## Minimum optical phonon frequency, lattice parameter c and volume per atom in crystals of space group P6_3/mcm

Calculations with r2SCAN, performed in the unnamed plane-wave code, provide the minimum optical phonon frequency, lattice parameter c and volume per atom of 7 crystals of space group P6_3/mcm, which are shown in the table.

| crystal | min. optical phonon at Γ (cm⁻¹) | c (Å) | volume per atom (Å³) |
|---|---|---|---|
| La5Sb3 | 53.7 | 6.675 | 33.142 |
| La5Pb3Cl | 38.1 | 6.983 | 31.892 |
| La5Pb3 | 11.8 | 7.135 | 35.524 |
| Ba3P | 42.9 | 8.095 | 59.030 |
| La5In3 | -44.4 | 7.123 | 34.904 |
| La5Pb3Br | 38.3 | 7.048 | 32.558 |
| La5Pb3C | -28.6 | 7.086 | 31.186 |

As a rule, though not without exceptions, the crystals whose volume per atom is larger are also those whose lattice parameter c is larger. The comparison of La5Sb3 with La5Pb3C runs against this pattern. Although La5Sb3 has a larger volume per atom (33.142 Å³ versus 31.186 Å³), its lattice parameter c of 6.675 Å is smaller than that of La5Pb3C (7.086 Å). The largest volume per atom in the table belongs to Ba3P (59.030 Å³), while La5Pb3C has the smallest (31.186 Å³).

In the table of phonon frequencies, a negative value stands for an imaginary frequency. An imaginary frequency means that the structure is not stable in this form.